### Results for point defects in crystals that contain bismuth: density of states near the Fermi level, change in volume per atom and distance to the site's neighbours

For 9 point defects in crystals that contain bismuth, the density of states near the Fermi level, change in volume per atom and distance to the site's neighbours were calculated with PBE using GPAW 26.7.0. The results are tabulated below.

| crystal | crystal structure | defect | DOS within 0.4 eV of the Fermi level (states/eV per atom) | change in volume (%) | mean distance to neighbours (Å) |
|---|---|---|---|---|---|
| LuYBiAs | R3m | 25% S | 0.23 | -4.146 | 2.988 |
| GaBi | zinc blende | 6.25% Se | 0.14 | -0.950 | 2.682 |
| In2BiSb | P4mm | 12.5% Sn | 0.35 | -0.481 | 3.188 |
| PtBi2 | P31m | 16.7% Pb | 0.44 | -0.220 | 2.921 |
| PdBi | NiAs type | Pb-doped, cell of 32 atoms | 0.51 | -0.138 | 2.886 |
| NaYBi | I4/mmm | 10% Mg | 0.57 | 0.032 | 3.304 |
| Ga2InBiAs2 | P3m1 | Te-doped, cell of 24 atoms | 0.19 | 0.240 | 2.864 |
| In7Au4Bi | Amm2 | 7.14% Sn | 0.38 | 0.433 | 2.914 |
| GaInBiAs | Pmm2 | 25% Sn | 0.18 | 1.515 | 2.850 |

- The density of states near the Fermi level mostly rose with the distance to the site's neighbours across the table.
- LuYBiAs with 25% S and Pb-doped PdBi went against this tendency. LuYBiAs with 25% S had the larger distance to the site's neighbours (2.988 Å against 2.886 Å), yet its density of states near the Fermi level (0.23 states/eV per atom) was lower than that of Pb-doped PdBi (0.51 states/eV per atom).
- The density of states near the Fermi level was highest for NaYBi with 10% Mg, with 0.57 states/eV per atom, and lowest for GaBi with 6.25% Se, with 0.14 states/eV per atom.
- Averaged over the 3 crystals that contain gallium, the density of states near the Fermi level was 0.17 states/eV per atom, against 0.41 states/eV per atom for the rest.
- Pb-doped PdBi and Te-doped Ga2InBiAs2 had nearly the same distance to the site's neighbours (2.886 Å and 2.864 Å) but clearly different densities of states near the Fermi level (0.51 states/eV per atom and 0.19 states/eV per atom).